### Single layers: band gap and mean nearest-neighbour distance

Listed: band gap and mean nearest-neighbour distance of 8 single layers, computed with PBEsol in GPAW.

```
crystal        band gap (eV)  mean nearest-neighbour distance (Å)
Zr2TiVSe8                0.0                               2.5522
CrMoGe2S6                0.0                               2.2986
Fe2SbCl                  0.0                               2.4629
Pb4Te3Se                 0.9                               2.9332
PdPt2SeS5                1.4                               2.3869
CdSnS2                   1.8                               2.4889
Ga3In3TeSe2S3            2.0                               2.5097
Al3Ga2InTeSe5            2.0                               2.4798
```

The largest mean nearest-neighbour distance is found for Pb4Te3Se (2.9332 Å), the smallest for CrMoGe2S6 (2.2986 Å). The mean nearest-neighbour distance and the band gap vary independently of each other in this set, as far as can be seen.